The following table covers 10 crystals of space group P-4m2. Their mean nearest-neighbour distance, elastic constant C13, bulk modulus and transverse speed of sound are not measured values but results of r2SCAN calculations that I carried out with GPAW.

| crystal | mean nearest-neighbour distance (Å) | C13 (GPa) | bulk modulus (GPa) | transverse speed of sound (km/s) |
|---|---|---|---|---|
| B2SbAs | 2.1461 | 63 | 120.5 | 4.38 |
| Ga3CuAs2Se2 | 2.4323 | 55 | 72.0 | 2.66 |
| GaInP2 | 2.4326 | 59 | 78.4 | 3.11 |
| Al3CuAs2Se2 | 2.4351 | 57 | 74.0 | 2.95 |
| MgZn3Se4 | 2.4687 | 50 | 61.1 | 2.34 |
| Ga2SbP | 2.4730 | 47 | 68.3 | 2.95 |
| Zn3HgSe4 | 2.4812 | 51 | 61.3 | 2.01 |
| GaAgSe2 | 2.4907 | 50 | 59.0 | 1.77 |
| GaAgTe2 | 2.6853 | 40 | 47.2 | 1.71 |
| SiPb3 | 2.7947 | 31 | 37.0 | 1.27 |

The mean nearest-neighbour distance ranges from 2.1461 Å for B2SbAs to 2.7947 Å for SiPb3. A larger mean nearest-neighbour distance usually goes with a lower bulk modulus in this table. Compared with Ga3CuAs2Se2, GaInP2 has a larger mean nearest-neighbour distance, 2.4326 Å against 2.4323 Å. Its bulk modulus, however, is higher: 78.4 GPa for GaInP2 and 72.0 GPa for Ga3CuAs2Se2.